### Maximum atomic spin moment and density of states near the Fermi level of point defects in crystals that contain nickel

All maximum atomic spin moment and density of states near the Fermi level values in the following table come from r2SCAN+rVV10 calculations in the unnamed code. The table covers 15 point defects in crystals that contain nickel. All calculations start from structures relaxed with another method, r2SCAN.

```
crystal     crystal structure                                        defect  max. spin moment of an atom (μB)  DOS within 0.4 eV of the Fermi level (states/eV per atom)
Ni8Ge                  I4/mmm              H interstitial, cell of 28 atoms                             0.601                                                       0.99
AlNi7                   Fm-3m  Ni vacancy (next to 12 Ni), cell of 31 atoms                             0.959                                                       0.93
Ni4PdPt2                  R3m                                      6.25% Al                             1.062                                                       0.81
La3Ni2O6               I4/mmm                     S-doped, cell of 33 atoms                             1.253                                                       0.15
LiNiP2O7                   C2                   P vacancy, cell of 32 atoms                             1.604                                                       0.21
Co5Ni4                 I4/mmm      far pair of Au dopants, cell of 27 atoms                             1.992                                                       0.86
CoNi9Pd2               P4/mmm                  Pd vacancy, cell of 47 atoms                             2.130                                                       1.07
FeNi                   P4/mmm                    Cr-doped, cell of 32 atoms                             2.996                                                       0.70
Fe2NiPt                  Cmmm                  Pt vacancy, cell of 31 atoms                             3.147                                                       0.65
Mn3Co2Ni7                P2/m    Ni vacancy (site 5 of 5), cell of 23 atoms                             3.614                                                       0.71
MnNi3              Cu3Au type                    Cu-doped, cell of 32 atoms                             3.631                                                       0.65
Mn2CoNi9               P4/mmm                    Fe-doped, cell of 48 atoms                             3.660                                                       0.72
Mn2Fe3Ni7                Fmmm                                      14.3% Ag                             3.677                                                       0.64
MnNi4Pd2Pt               P4mm                    Ag-doped, cell of 32 atoms                             3.795                                                       0.87
NiPt3              Cu3Au type                    Mn-doped, cell of 32 atoms                             3.970                                                       1.11
```

Of all entries, Mn-doped NiPt3 has the highest density of states near the Fermi level, at 1.11 states/eV per atom, and S-doped La3Ni2O6 the lowest, at 0.15 states/eV per atom. I find no clear connection between density of states near the Fermi level and maximum atomic spin moment among these crystals. With density of states near the Fermi level values of 0.86 states/eV per atom and 0.87 states/eV per atom, Co5Ni4 (far pair of Au dopants) and Ag-doped MnNi4Pd2Pt are hard to tell apart by density of states near the Fermi level. Their maximum atomic spin moment separates them clearly, 1.992 μB against 3.795 μB.